For 13 crystals that contain oxygen, band gaps as calculated with WC using PySCF. Before these calculations, all structures were relaxed with PBEsol. Mean atomic mass comes from the formula alone.

```json
[
  {"crystal": "SiO2", "structure": "rutile", "band gap (eV)": 5.2, "mean atomic mass (u)": 20.0},
  {"crystal": "GeO2", "structure": "P3_121", "band gap (eV)": 3.3, "mean atomic mass (u)": 34.9},
  {"crystal": "FeO", "structure": "rock salt", "band gap (eV)": 0.0, "mean atomic mass (u)": 35.9},
  {"crystal": "SrTiO3", "structure": "cubic perovskite", "band gap (eV)": 1.8, "mean atomic mass (u)": 36.7},
  {"crystal": "NiO", "structure": "rock salt", "band gap (eV)": 0.0, "mean atomic mass (u)": 37.3},
  {"crystal": "SrZrO3", "structure": "cubic perovskite", "band gap (eV)": 3.2, "mean atomic mass (u)": 45.4},
  {"crystal": "GaInCu2O4", "structure": "P-3m1", "band gap (eV)": 0.3, "mean atomic mass (u)": 47.0},
  {"crystal": "KLaSn2O6", "structure": "P4/mmm", "band gap (eV)": 1.3, "mean atomic mass (u)": 51.1},
  {"crystal": "YbTiWO6", "structure": "P4mm", "band gap (eV)": 0.0, "mean atomic mass (u)": 55.6},
  {"crystal": "NbBiO4", "structure": "Cmmm", "band gap (eV)": 1.3, "mean atomic mass (u)": 61.0},
  {"crystal": "SrHfO3", "structure": "cubic perovskite", "band gap (eV)": 3.7, "mean atomic mass (u)": 62.8},
  {"crystal": "CdO", "structure": "rock salt", "band gap (eV)": 0.0, "mean atomic mass (u)": 64.2},
  {"crystal": "PbZrO3", "structure": "cubic perovskite", "band gap (eV)": 2.3, "mean atomic mass (u)": 69.3}
]
```

Going down the group in SrTiO3 1.8 eV, SrZrO3 3.2 eV, SrHfO3 3.7 eV, band gap rises at every step. In this table, mean atomic mass does not follow band gap in any clear way. Crystals that contain strontium (3 of them) average 2.9 eV in band gap, against 1.4 eV for the others.

The calculations leave open whether every crystal here can be made. Some are known only on paper.